For 12 crystals of space group F222, we calculated the lattice parameter b, volume per atom, density of states near the Fermi level and lattice parameter c with PBEsol, using SIESTA. The results are collected in the table that follows.

| crystal | b (Å) | volume per atom (Å³) | DOS within 0.2 eV of the Fermi level (states/eV per atom) | c (Å) |
|---|---|---|---|---|
| ScNbGa4 | 8.1569 | 17.050 | 0.715 | 9.390 |
| ScNbGe4 | 8.7522 | 16.791 | 0.349 | 8.993 |
| LuVGe4 | 8.7312 | 16.779 | 0.442 | 9.007 |
| ScVGe4 | 8.6092 | 16.032 | 0.427 | 8.869 |
| ZrTiSi2Ge2 | 8.5924 | 16.007 | 0.350 | 8.886 |
| ZrNiSi2Ge2 | 8.1204 | 15.342 | 0.575 | 9.120 |
| ZrTiSi4 | 8.4159 | 15.111 | 0.348 | 8.747 |
| ScNbSi4 | 8.3945 | 15.059 | 0.351 | 8.764 |
| NbNiSi2Ge2 | 8.0907 | 14.472 | 0.638 | 9.192 |
| TiTaSi4 | 8.2318 | 14.072 | 0.261 | 8.594 |
| TiNiSi2Ge2 | 7.9861 | 14.037 | 0.612 | 8.802 |
| VNiSi2Ge2 | 7.8737 | 13.391 | 0.795 | 9.018 |

Crystals with a larger lattice parameter c tend to have a higher density of states near the Fermi level as well. The tendency does not hold everywhere. Compared with TiNiSi2Ge2, ScNbGe4 has a larger lattice parameter c (8.993 Å against 8.802 Å) but a lower density of states near the Fermi level (0.349 states/eV per atom against 0.612 states/eV per atom). The tendency does not hold for NbNiSi2Ge2 and VNiSi2Ge2 either. Here NbNiSi2Ge2 is the crystal with the larger lattice parameter c, 9.192 Å as opposed to 9.018 Å, while its density of states near the Fermi level (0.638 states/eV per atom) is lower than that of VNiSi2Ge2 (0.795 states/eV per atom). If we separate the 4 crystals that contain nickel from the rest, the mean density of states near the Fermi level comes to 0.655 states/eV per atom for that group and 0.405 states/eV per atom for the others.